# Table of band gap, electron affinity and ionisation energy for single layers

Calculations with LDA, performed in SIESTA, provide the band gap, electron affinity and ionisation energy of the 10 single layers shown below. The calculations start from structures previously relaxed with PBE.

| crystal | band gap (eV) | electron affinity (eV) | ionisation energy (eV) |
|---|---|---|---|
| Bi2Sb2SeS5 | 0.680 | 5.638 | 6.318 |
| WMo2S6 | 1.600 | 4.505 | 6.105 |
| WMoS4 | 1.674 | 4.451 | 6.125 |
| Ga3TeSe2 | 1.506 | 4.163 | 5.670 |
| Ga3TeSeS | 1.604 | 4.122 | 5.726 |
| WSeS | 1.633 | 4.083 | 5.716 |
| GaS | 2.272 | 4.081 | 6.353 |
| ZnSn2O3 | 2.024 | 2.842 | 4.866 |
| ZnGe2O3 | 2.052 | 2.800 | 4.852 |
| ZnPb2O3 | 2.087 | 2.160 | 4.247 |

Values of the ionisation energy extend from 6.353 eV in the case of GaS to 4.247 eV in the case of ZnPb2O3. In most cases, a crystal with a higher ionisation energy than another also has the larger electron affinity of the two. Compared with WMo2S6, GaS has a higher ionisation energy (6.353 eV versus 6.105 eV) but a smaller electron affinity (4.081 eV versus 4.505 eV), contrary to the general pattern.